Listed below are 11 crystals that contain silicon together with their band gap and effective hole mass, as obtained from calculations with PBE+D3(BJ) in GPAW 26.7.0. The geometries were not optimized with the present method. They had been relaxed with PBEsol in advance. The column for mean atomic mass requires no calculation, since it is determined by the chemical formula.

\begin{tabular}{lrrrr}
\hline
crystal & structure & mean atomic mass (u) & band gap (eV) & hole mass (mₑ) \\
\hline
Cd2SiGeN4 & P2\_1 & 47.7 & 1.409 & 1.132 \\
Si4PbC5 & P3m1 & 38.0 & 0.578 & 0.619 \\
SiGe5N8 & R-3m & 35.9 & 2.239 & 0.762 \\
SiGe5N8 & F-43m & 35.9 & 2.024 & 0.696 \\
SiGe2SnO8 & Immm & 35.0 & 1.781 & 1.359 \\
Si3SnO8 & R3m & 27.6 & 3.233 & 2.192 \\
Mg2SiGeN4 & P2\_1 & 25.7 & 3.475 & 1.564 \\
Si6GeSnO16 & C2/m & 25.7 & 3.243 & 1.302 \\
Si2N2O & Cmc2\_1 & 20.0 & 5.181 & 2.123 \\
SiCO4 & C222\_1 & 17.3 & 6.673 & 1.906 \\
Mg2SiH2O5 & Imm2 & 15.9 & 4.475 & 5.159 \\
\hline
\end{tabular}

The mean atomic mass and the effective hole mass show a broad tendency to run in opposite directions. Crystals with a higher mean atomic mass mostly have a smaller effective hole mass. A counterexample is provided by Cd2SiGeN4 and SiGe5N8 (F-43m). The former has the higher mean atomic mass, 47.7 u as opposed to 35.9 u, but the larger effective hole mass, 1.132 mₑ as opposed to 0.696 mₑ. Si3SnO8 and SiCO4 also depart from the tendency. The mean atomic mass of Si3SnO8 is higher (27.6 u compared with 17.3 u), but its effective hole mass is larger, at 2.192 mₑ against 1.906 mₑ for SiCO4.